### Crystals that contain aluminium: volume per atom, minimum direct gap and formation energy

This table gives 15 crystals that contain aluminium and their volume per atom, minimum direct gap and formation energy. All values come from r2SCAN+D4 calculations run in VASP.

```
crystal             volume per atom (Å³)  minimum direct gap (eV)  formation energy (eV/atom)
Al2TeSe (P6_3mc)                   28.29                    1.865                     −0.5957
AlB2AsP2 (I-4m2)                   14.95                    0.917                     −0.2646
Al4SbAs3 (Amm2)                    24.22                    1.132                     −0.4811
AlGa3As3P (Amm2)                   21.89                    1.453                     −0.4941
Al4As3P (Amm2)                     22.03                    1.746                     −0.6369
Al5InAs5P (Cm)                     23.04                    1.857                     −0.5749
Al4PN3 (Cm)                        12.45                    0.917                     −1.1867
AlSe (C2/m)                        26.58                    2.548                     −0.7646
Al2GaInSb4 (P-4m2)                 30.36                    0.887                     −0.2105
AlGa3SbAs3 (Amm2)                  23.99                    0.699                     −0.3942
Al4Se3S (P3m1)                     24.28                    2.728                     −0.8720
Al5SbAs5P (Cm)                     23.32                    0.998                     −0.4031
Zn2Al3GaO8 (R-3m)                   9.59                    4.378                     −2.7645
Al2SbAs (P3m1)                     25.84                    0.786                     −0.3668
Al5GaAs5P (Cm)                     22.20                    2.064                     −0.6000
```

The table shows a tendency. The larger the minimum direct gap, the lower the formation energy, in most cases. Al5InAs5P goes against this tendency when set beside Al4PN3. Its minimum direct gap is larger (1.857 eV against 0.917 eV). Its formation energy is higher (−0.5749 eV/atom against −1.1867 eV/atom). The mean formation energy is −0.4684 eV/atom for the 9 crystals that contain arsenic. It is −1.0657 eV/atom for the rest.